Lattice parameter b and Young's modulus across crystals of space group P2/m that contain sulfur

For 8 crystals of space group P2/m that contain sulfur, the table gives the lattice parameter b and Young's modulus as PBEsol calculations in VASP 6.6.1 yield them.

```
crystal    b (Å)  Young's modulus (GPa)
Li2HfNiS4   3.43                   81.8
FeSeS       3.45                  270.5
FeRuS4      3.45                  298.9
ScAg2AsS4   3.72                   64.7
PtSnS4      3.73                   68.5
ScInAg2S4   3.76                   29.6
ScAg2SbS4   3.82                   58.8
ScAg2BiS4   3.86                   52.6
```

Of all entries, FeRuS4 shows the highest Young's modulus (298.9 GPa), while ScInAg2S4 shows the lowest (29.6 GPa). The table shows a tendency for the lattice parameter b to decrease as the Young's modulus increases. FeRuS4 and Li2HfNiS4 run against this trend: FeRuS4 has the higher Young's modulus (298.9 GPa against 81.8 GPa), yet its lattice parameter b is larger, 3.45 Å against 3.43 Å. Averaged over the 4 crystals that contain scandium, the Young's modulus comes to 51.4 GPa, compared with 179.9 GPa for the rest. Down one group of the periodic table, with only one element changing, the Young's modulus falls at each step: ScAg2AsS4 64.7 GPa, ScAg2SbS4 58.8 GPa, ScAg2BiS4 52.6 GPa.